This table holds calculated density of states near the Fermi level and density for 7 crystals that contain scandium, obtained with LDA in VASP 6.6.1. The mean atomic mass needed no calculation beyond the formula.

| crystal | structure | DOS within 0.2 eV of the Fermi level (states/eV per atom) | density (g/cm³) | mean atomic mass (u) |
|---|---|---|---|---|
| ScAgGe | P-62m | 0.2 | 7.212 | 75.2 |
| La2ScCr | Pmm2 | 1.3 | 6.492 | 93.7 |
| Sc4ZnPt | C2/m | 1.5 | 6.317 | 73.4 |
| ScZr2C3 | I4/mmm | 0.3 | 5.878 | 43.9 |
| ScBN2 | R-3m | 0.0 | 4.312 | 20.9 |
| YSc | WC type | 1.9 | 4.255 | 66.9 |
| Sc4C3N | Pm-3m | 0.6 | 4.033 | 28.7 |

For density, the extremes were ScAgGe at 7.212 g/cm³ and Sc4C3N at 4.033 g/cm³. As a tendency, crystals with a higher density also showed a higher mean atomic mass. One exception was ScAgGe: its density was higher than that of La2ScCr (7.212 g/cm³ against 6.492 g/cm³), yet its mean atomic mass was lower (75.2 u against 93.7 u). La2ScCr was less dense than ScAgGe although its atoms were heavier, because they took up more room (23.966 Å³ per atom against 17.303 Å³). Although ScBN2 and YSc were nearly equal in density (4.312 g/cm³, 4.255 g/cm³), the mean atomic mass was 20.9 u for ScBN2 and 66.9 u for YSc.

Densities from LDA are usually slightly too high, since its volumes are slightly smaller than measured.